**Formation energy and volume per atom of crystals of three elements**

Below you'll find 17 crystals of three elements with their formation energy and volume per atom. These are calculated values. The method was PET-MAD-S 1.6+D3(BJ), run in UPET. Mean atomic mass needs no calculation here. The formula alone gives it.

```json
[
  {"crystal": "Li2TiF6 (P4_2/mnm)", "formation energy (eV/atom)": -3.546, "volume per atom (Å³)": 10.34, "mean atomic mass (u)": 19.53},
  {"crystal": "RbMgF3 (cubic perovskite)", "formation energy (eV/atom)": -3.609, "volume per atom (Å³)": 13.16, "mean atomic mass (u)": 33.35},
  {"crystal": "YInN2 (P-3m1)", "formation energy (eV/atom)": -1.050, "volume per atom (Å³)": 13.44, "mean atomic mass (u)": 57.94},
  {"crystal": "LaSc3N4 (P-43m)", "formation energy (eV/atom)": -1.746, "volume per atom (Å³)": 15.90, "mean atomic mass (u)": 41.23},
  {"crystal": "InAuF4 (Cmmm)", "formation energy (eV/atom)": -1.896, "volume per atom (Å³)": 16.60, "mean atomic mass (u)": 64.63},
  {"crystal": "Al2CdS4 (spinel)", "formation energy (eV/atom)": -1.231, "volume per atom (Å³)": 19.22, "mean atomic mass (u)": 42.09},
  {"crystal": "MoPBr (P6_3mc)", "formation energy (eV/atom)": -0.364, "volume per atom (Å³)": 19.35, "mean atomic mass (u)": 68.94},
  {"crystal": "NaAgCl2 (P4/nmm)", "formation energy (eV/atom)": -1.417, "volume per atom (Å³)": 21.21, "mean atomic mass (u)": 50.44},
  {"crystal": "Li3BiSe3 (R3c)", "formation energy (eV/atom)": -1.049, "volume per atom (Å³)": 22.13, "mean atomic mass (u)": 66.67},
  {"crystal": "Al4GaAs5 (I-4)", "formation energy (eV/atom)": -0.565, "volume per atom (Å³)": 22.56, "mean atomic mass (u)": 55.23},
  {"crystal": "Sn5Se3S7 (P3m1)", "formation energy (eV/atom)": -0.540, "volume per atom (Å³)": 23.79, "mean atomic mass (u)": 70.33},
  {"crystal": "Sn4Se3S5 (P3m1)", "formation energy (eV/atom)": -0.530, "volume per atom (Å³)": 24.09, "mean atomic mass (u)": 72.67},
  {"crystal": "AuBiCl4 (C2/m)", "formation energy (eV/atom)": -0.757, "volume per atom (Å³)": 27.67, "mean atomic mass (u)": 91.29},
  {"crystal": "LaBrCl2 (Pm)", "formation energy (eV/atom)": -2.759, "volume per atom (Å³)": 27.71, "mean atomic mass (u)": 72.43},
  {"crystal": "In4SbAs3 (P-43m)", "formation energy (eV/atom)": -0.307, "volume per atom (Å³)": 29.51, "mean atomic mass (u)": 100.73},
  {"crystal": "ZnCdTe2 (I-42d)", "formation energy (eV/atom)": -0.553, "volume per atom (Å³)": 31.06, "mean atomic mass (u)": 108.25},
  {"crystal": "SnPb3I8 (P2/m)", "formation energy (eV/atom)": -0.943, "volume per atom (Å³)": 42.21, "mean atomic mass (u)": 146.29}
]
```

- Crystals with a higher mean atomic mass mostly have a larger volume per atom as well. It is a tendency, not a strict rule.
- YInN2 is one case that doesn't fit. Its mean atomic mass of 57.94 u is higher than the 42.09 u of Al2CdS4. Its volume per atom of 13.44 Å³ is smaller than the 19.22 Å³ of Al2CdS4.
- The largest volume per atom belongs to SnPb3I8, with 42.21 Å³. The smallest belongs to Li2TiF6, with 10.34 Å³.